Below are calculated values of Young's modulus, density and elastic constant C12 for 9 crystals of three elements. All calculations used r2SCAN in the unnamed code.

```
crystal  structure  Young's modulus (GPa)  density (g/cm³)  C12 (GPa)
MgHfO3      P4/mbm                  144.6              6.8     147.76
W2MoC3       P-6m2                  672.8             13.3     240.22
Sn3SeS2      P-3m1                   80.8              5.4      29.65
Ta2AlCu     P4/mmm                  195.3             12.0      88.60
NaSbSe2       R-3m                   61.6              4.9      23.01
AlInO3         R32                  251.5              6.0     178.69
TaW2N3         R32                  510.4             15.8     201.07
HfTi2N3     I4/mmm                  445.5              8.5     202.84
TiTaCo6      P-6m2                  325.8             10.6     181.57
```

Most crystals with a higher Young's modulus also show a higher elastic constant C12. Ta2AlCu departs from the tendency relative to MgHfO3: a higher Young's modulus (195.3 GPa against 144.6 GPa) with a lower elastic constant C12 (88.60 GPa against 147.76 GPa).